In this example, 10 crystals of space group Im-3m are compared. Their formation energy, shear modulus and Poisson's ratio were calculated with PET-OMAD-S, using UPET.

| crystal | formation energy (eV/atom) | shear modulus (GPa) | Poisson's ratio |
|---|---|---|---|
| Ti4BeRu3 | -0.54 | 85 | 0.2973 |
| MgCd3Ag4 | -0.12 | 19 | 0.3950 |
| Al3GaIr4 | -0.79 | 101 | 0.3062 |
| Mg3CdAg4 | -0.21 | 25 | 0.3481 |
| Al4RuOs3 | -0.42 | 108 | 0.2949 |
| Cs4IBr3 | -1.82 | 8 | 0.2547 |
| YSc3Cu4 | -0.24 | 38 | 0.3052 |
| AlRu4Ge3 | -0.44 | 92 | 0.3124 |
| SrCa3Pb12 | -0.37 | 15 | 0.3307 |
| Mg4Tl3Ag | -0.08 | 12 | 0.3755 |

When the crystals are compared in pairs, the one with the higher Poisson's ratio usually also has the higher formation energy. Not all crystals follow the trend, as Al3GaIr4 and Al4RuOs3 show. The Poisson's ratio is higher for Al3GaIr4 (0.3062 versus 0.2949), but the formation energy of Al3GaIr4, -0.79 eV/atom, is lower than that of Al4RuOs3, -0.42 eV/atom. If only the 3 crystals that contain magnesium are considered, a mean formation energy of -0.14 eV/atom is obtained, compared with -0.66 eV/atom for the remaining crystals.